# Work function and density of states near the Fermi level computed for films with (0001) faces

Below are work function and density of states near the Fermi level of 15 films with (0001) faces. All values were calculated in Quantum ESPRESSO with LDA. Geometries come from a prior relaxation with PBEsol.

| crystal | crystal structure | film | work function (eV) | DOS within 0.2 eV of the Fermi level (states/eV per atom) |
|---|---|---|---|---|
| RhIr(0001) | – | 9 Å, Ir at the surface | 5.9 | 1.550 |
| Rh(0001) | – | 9 Å, Rh at the surface | 5.6 | 1.992 |
| CoNiPt(0001) | – | 12 Å, Pt at the surface | 5.6 | 1.143 |
| PdRh(0001) | – | 9 Å, Pd at the surface | 5.5 | 1.616 |
| Co2Cu3(0001) | – | 10 Å, Co at the surface | 5.5 | 0.959 |
| PdRu2(0001) | – | 13 Å, Pd at the surface | 5.4 | 1.039 |
| Co(0001) | – | 10 Å, Co at the surface | 5.4 | 0.960 |
| Cu3Au2(0001) | – | 10 Å, Au at the surface | 5.3 | 0.306 |
| FeRu2(0001) | – | 13 Å, Fe at the surface | 4.9 | 1.383 |
| TaMo4(0001) | – | 14 Å, Mo at the surface | 4.3 | 0.730 |
| Zr3Al(0001) | – | 10 Å, Zr at the surface | 4.2 | 1.518 |
| Pt2Sn3(0001) | P6_3/mmc | 19.5 Å | 4.2 | 0.403 |
| TaVSi4(0001) | – | 8 Å, Ta at the surface | 4.1 | 0.731 |
| Mg(0001) | R-3m | 20.8 Å | 3.8 | 0.427 |
| BaPb3(0001) | – | 14 Å, Pb at the surface | 3.4 | 0.461 |

Rh(0001) has the highest density of states near the Fermi level (1.992 states/eV per atom), Cu3Au2(0001) the lowest density of states near the Fermi level (0.306 states/eV per atom). Crystals with a higher density of states near the Fermi level mostly have a larger work function. The trend does not hold for Zr3Al(0001) and Co2Cu3(0001). Zr3Al(0001) has the higher density of states near the Fermi level, 1.518 states/eV per atom against 0.959 states/eV per atom, but its work function is smaller, 4.2 eV against 5.5 eV.